The values of minimum direct gaps shown here for 16 crystals that contain aluminium were obtained from calculations with r2SCAN+D3(BJ), run in GPAW. All crystals were first relaxed with PBE, and the calculations were then performed on the relaxed structures. The mean atomic mass is not a result of the calculations, but follows directly from the chemical formula.

\begin{tabular}{lrrr}
\hline
crystal & structure & mean atomic mass (u) & minimum direct gap (eV) \\
\hline
AlSb & zinc blende & 74.37 & 1.8 \\
Al2GaSb2As & Imm2 & 73.69 & 0.8 \\
AlGa2SbAs2 & I-4m2 & 73.01 & 0.6 \\
AlIn2As2P & I-4m2 & 72.91 & 0.9 \\
AlGaTlP3 & Imm2 & 65.67 & 1.1 \\
Al5Sb2As2P & Imm2 & 55.92 & 0.9 \\
Al2Ga3As3P2 & Imm2 & 54.98 & 1.8 \\
Al3BAs4 & P-4m2 & 48.93 & 1.1 \\
AlGaInN3 & Cm & 42.26 & 1.6 \\
GaAlP2 & P-4m2 & 39.66 & 2.0 \\
AlGa2InO6 & R3 & 37.72 & 3.1 \\
Ga3AlN4 & Cm & 36.52 & 2.6 \\
Al2GaP3 & I-4m2 & 36.10 & 2.2 \\
AlP & R-3m & 28.98 & 1.0 \\
AlN & wurtzite & 20.49 & 4.8 \\
AlH3 & R-3c & 7.50 & 2.9 \\
\hline
\end{tabular}

As a rule, though not without exceptions, the mean atomic mass is lower for crystals whose minimum direct gap is larger. A departure from this pattern is seen for AlSb and Al5Sb2As2P. Their minimum direct gaps are 1.8 eV and 0.9 eV, so AlSb has the larger minimum direct gap, but the mean atomic masses are 74.37 u and 55.92 u, so the mean atomic mass of AlSb is higher. The 3 crystals that contain nitrogen have a mean minimum direct gap of 3.0 eV, compared with 1.6 eV for the others.